Listing of band gap, effective hole mass and effective electron mass for crystals that contain gallium

We calculate band gap, effective hole mass and effective electron mass for 10 crystals that contain gallium with SCAN, using VASP, and list them below. All structures were relaxed with PBEsol before these calculations. Mean atomic masses come from the chemical formulas, not from the calculations.

| crystal | mean atomic mass (u) | band gap (eV) | hole mass (mₑ) | electron mass (mₑ) |
|---|---|---|---|---|
| AlGaInAs3 (Pmm2) | 72.72 | 0.719 | 0.132 | 0.055 |
| ZnGaTlO4 (R3m) | 57.64 | 0.724 | 0.842 | 0.161 |
| AlGa5As6 (P31m) | 68.76 | 0.861 | 0.143 | 0.064 |
| Sc3GaIn3N7 (R3m) | 46.22 | 1.027 | 0.483 | 0.370 |
| GaInSeS (Pmn2_1) | 73.89 | 1.233 | 0.434 | 0.231 |
| Ga3InN4 (Pm) | 47.50 | 1.278 | 0.388 | 0.133 |
| LuGa2InO6 (P-3m1) | 52.52 | 2.448 | 2.078 | 0.295 |
| AlGa2InO6 (P-3m1) | 37.72 | 2.734 | 1.899 | 0.266 |
| YAlGaBiO6 (R3) | 49.06 | 3.247 | 1.614 | 0.472 |
| LuAlGa2O6 (Cm) | 43.74 | 3.770 | 0.965 | 0.351 |

The band gap ranges from 0.719 eV for AlGaInAs3 to 3.770 eV for LuAlGa2O6. A larger effective electron mass mostly goes with a larger band gap. Compare Sc3GaIn3N7 with AlGa2InO6: the effective electron mass of Sc3GaIn3N7 is larger at 0.370 mₑ (against 0.266 mₑ), but its band gap of 1.027 eV is smaller than the 2.734 eV of AlGa2InO6. The 5 crystals that contain oxygen have a mean band gap of 2.585 eV, the rest 1.024 eV.